### Ionisation energy, band gap and mean nearest-neighbour distance of films that contain silicon from calculation

The table below collects the calculated ionisation energy, band gap and mean nearest-neighbour distance of 8 films that contain silicon, obtained with PBEsol in GPAW 26.7.0.

```
crystal       crystal structure                              film  ionisation energy (eV)  band gap (eV)  mean nearest-neighbour distance (Å)
HfSiO4(110)            I4_1/amd                             4.7 Å                     7.9           3.98                                 1.74
Si2CN4(100)                Aea2                            13.8 Å                     6.6           3.73                                 1.49
Si3Br(111)                    –  9 Å, H-capped, Br at the surface                     5.3           0.76                                 2.29
TiSiN2O(010)                 Cc                             5.8 Å                     5.3           1.96                                 1.69
Al2SiO5(001)               Cmcm                             4.5 Å                     5.3           2.78                                 1.75
Si2GeC(100)              Pmn2_1                             6.7 Å                     4.9           0.34                                 1.98
Mg2Si(111)                    –           15 Å, Mg at the surface                     3.3           0.38                                 2.71
CeFeSi(100)              P4/nmm                             4.0 Å                     3.3           0.16                                 2.18
```

At the top of the range in band gap stands HfSiO4(110) with 3.98 eV, while CeFeSi(100), with 0.16 eV, sits at the bottom. Broadly, the band gap and the ionisation energy move in the same direction: the larger the one, the higher the other, with some exceptions. Against this tendency, Mg2Si(111) has a larger band gap than Si2GeC(100) (0.38 eV against 0.34 eV) but a lower ionisation energy (3.3 eV against 4.9 eV). Splitting the table, the 3 crystals that contain oxygen average 2.91 eV in band gap, and the rest 1.07 eV.